Band gaps of crystals that contain niobium: calculated values

The table lists the band gaps of 6 crystals that contain niobium, calculated with HSE06+D3(BJ)-ATM in the unnamed code. Structures: relaxed in advance with PBE+D3(BJ), not with the method used for these values. The mean atomic mass is not a calculated result. It follows from the chemical formula.

| crystal | structure | band gap (eV) | mean atomic mass (u) |
|---|---|---|---|
| NbCl4 | C2/m | 2.0 | 47 |
| Nb2Br3Cl5 | P1 | 1.9 | 60 |
| Nb2Br5Cl3 | Cm | 1.8 | 69 |
| Nb2Br7Cl | Cm | 1.8 | 78 |
| NbBiC2 | P6_3mc | 0.7 | 81 |
| NbBr4 | C2/m | 1.7 | 83 |

NbCl4 has the largest band gap in the table, 2.0 eV, and NbBiC2 the smallest, 0.7 eV. The mean atomic mass and the band gap tend to move in opposite directions. Where the mean atomic mass is higher, the band gap is mostly smaller. One exception is NbBr4 against NbBiC2: NbBr4 has the higher mean atomic mass (83 u against 81 u), yet its band gap is larger (1.7 eV against 0.7 eV).